# Crystals of three elements: computed formation energy, density of states near the Fermi level and mean nearest-neighbour distance

Each row is one of 11 crystals of three elements. The columns hold the formation energy, density of states near the Fermi level and mean nearest-neighbour distance. We calculated them in VASP with r2SCAN-L.

```
crystal	formation energy (eV/atom)	DOS within 0.2 eV of the Fermi level (states/eV per atom)	mean nearest-neighbour distance (Å)
TiAlCu6 (Pmm2)	-0.104	0.46	2.54
Y3Mg2Sn (P-3m1)	-0.367	0.65	3.17
Nb2AlN (P6_3/mmc)	-0.809	0.28	2.36
AlWMo2 (P4_2/mmc)	-0.194	0.46	2.55
W3Mo2C5 (P-6m2)	-0.211	0.17	2.21
La2CuO4 (I4/mmm)	-2.849	0.12	2.21
Al4Ni3Pt (Cmmm)	-0.718	0.38	2.51
TiCu4Ru (F-43m)	-0.029	1.04	2.52
Ta2W3C5 (P-6m2)	-0.242	0.44	2.21
TaWMo4 (Cmmm)	-0.095	0.49	2.75
Hf2AlN (P6_3/mmc)	-1.153	0.35	2.41
```

Compare the density of states near the Fermi level with the mean nearest-neighbour distance. On the whole, a higher density of states near the Fermi level comes with a larger mean nearest-neighbour distance. TiCu4Ru and AlWMo2 break the pattern. TiCu4Ru has the higher density of states near the Fermi level, at 1.04 states/eV per atom against 0.46 states/eV per atom. Its mean nearest-neighbour distance, 2.52 Å, is smaller than the 2.55 Å of AlWMo2. Ta2W3C5 against Nb2AlN breaks the tendency too. The density of states near the Fermi level is 0.44 states/eV per atom for Ta2W3C5 and 0.28 states/eV per atom for Nb2AlN, so Ta2W3C5 has the higher density of states near the Fermi level. Even so, Ta2W3C5 has the smaller mean nearest-neighbour distance, with 2.21 Å against 2.36 Å.